Calculated values of band gap, minimum optical phonon frequency and mean nearest-neighbour distance follow for 9 crystals that contain cadmium. Method: PBE. Program: GPAW 26.7.0.

```
crystal	band gap (eV)	min. optical phonon at Γ (cm⁻¹)	mean nearest-neighbour distance (Å)
ZnCdO2 (P3m1)	0.00	66.7	2.0447
LiMgCdPd (F-43m)	0.00	126.5	2.8172
MgCd2Ag (Heusler)	0.00	92.0	2.9632
NaCdAu2Ge2 (Imm2)	0.00	35.1	2.7483
CdPbAs2 (P-4m2)	0.00	36.5	2.6926
MnCdTe2 (P3m1)	0.40	32.4	2.7683
ZnCd3Se4 (P3m1)	0.55	29.3	2.6028
CdCuF3 (P2/m)	0.84	54.8	1.9757
ZrCdSeC (P3m1)	0.91	72.9	2.2294
```

LiMgCdPd has the highest minimum optical phonon frequency in the table, at 126.5 cm⁻¹, and ZnCd3Se4 the lowest, at 29.3 cm⁻¹. In this set, the minimum optical phonon frequency does not follow the band gap in any clear way.